The rows hold 11 crystals of space group I4/mmm. Their effective hole mass and minimum direct gap are calculated values, obtained with r2SCAN in the unnamed plane-wave code.

| crystal | hole mass (mₑ) | minimum direct gap (eV) |
|---|---|---|
| Ba8As4H2O | 0.44 | 1.0 |
| K2Na3Cl5 | 2.36 | 5.6 |
| Sr3Hf2O7 | 1.45 | 4.4 |
| Li2Ta2PbO7 | 0.99 | 3.4 |
| YSc2GaN4 | 0.43 | 0.9 |
| La2Ag2Si3O10 | 1.96 | 2.0 |
| Na4MgTe2Cl2 | 0.55 | 2.0 |
| Ba3Ga2O6 | 1.20 | 2.0 |
| Ag5BrCl4 | 0.56 | 2.7 |
| Sc3In2N5 | 0.54 | 1.0 |
| Rb3Na2Br5 | 1.72 | 4.6 |

Crystals with a larger minimum direct gap tend to have a larger effective hole mass. Exceptions exist. Take Li2Ta2PbO7: its minimum direct gap, 3.4 eV, is larger than that of La2Ag2Si3O10, 2.0 eV. Yet its effective hole mass, 0.99 mₑ, is smaller than that of La2Ag2Si3O10, 1.96 mₑ. The effective hole mass of K2Na3Cl5 is the largest here, at 2.36 mₑ. That of YSc2GaN4 is the smallest, at 0.43 mₑ.